This update covers 10 crystals of the Cu3Au type, with the elastic constant C44, density, elastic constant C11 and transverse speed of sound of each calculated with r2SCAN in VASP 6.6.1.

| crystal | C44 (GPa) | density (g/cm³) | C11 (GPa) | transverse speed of sound (km/s) |
|---|---|---|---|---|
| ScIn3 | 22.8 | 7.1 | 102 | 1.864 |
| LaGa3 | 36.3 | 6.6 | 110 | 2.354 |
| InPd3 | 69.4 | 11.2 | 190 | 1.963 |
| Fe3Ge | 110.2 | 8.1 | 213 | 3.001 |
| ThPt3 | 41.9 | 18.1 | 262 | 1.607 |
| AuRh3 | 113.0 | 14.3 | 320 | 2.468 |
| ZrPt3 | 128.7 | 17.2 | 367 | 2.561 |
| ZrIr3 | 212.8 | 17.9 | 440 | 3.034 |
| HfIr3 | 224.1 | 20.5 | 454 | 2.879 |
| TaIr3 | 271.2 | 21.1 | 576 | 3.257 |

The density ranges from 6.6 g/cm³ for LaGa3 up to 21.1 g/cm³ for TaIr3. On the whole, the density follows the elastic constant C11 upward, although some crystals may not fit the trend.

ZrPt3 and ThPt3 go against this. The elastic constant C11 of ZrPt3 is higher (367 GPa versus 262 GPa), but its density, 17.2 g/cm³, is lower than the 18.1 g/cm³ of ThPt3. If we take only the 3 crystals that contain iridium, their mean density is 19.8 g/cm³, while the rest of the table averages 11.8 g/cm³.